## Data set on sheets that contain platinum, with layer spacing, energy above the bulk and mean nearest-neighbour distance

Listed are 6 sheets that contain platinum with their layer spacing, energy above the bulk and mean nearest-neighbour distance, as calculated in CP2K with rev-vdW-DF2.

```
crystal      layer spacing (Å)  energy above the bulk (J/m²)  mean nearest-neighbour distance (Å)
HfPtS4                  5.7081                           0.3                               2.4374
ZrPtP2F2                6.6621                           0.3                               2.1628
PtSnS4                  5.4116                           0.4                               2.4475
PtSnSe3S                5.8264                           0.4                               2.5277
HfPt3Te4Se4             5.8161                           0.5                               2.6298
PtTe                    6.8471                           0.6                               2.6561
```

Averaged over the 3 crystals that contain sulfur, the energy above the bulk was 0.4 J/m². For the rest it was 0.5 J/m². Where the mean nearest-neighbour distance was larger, the energy above the bulk was mostly higher too.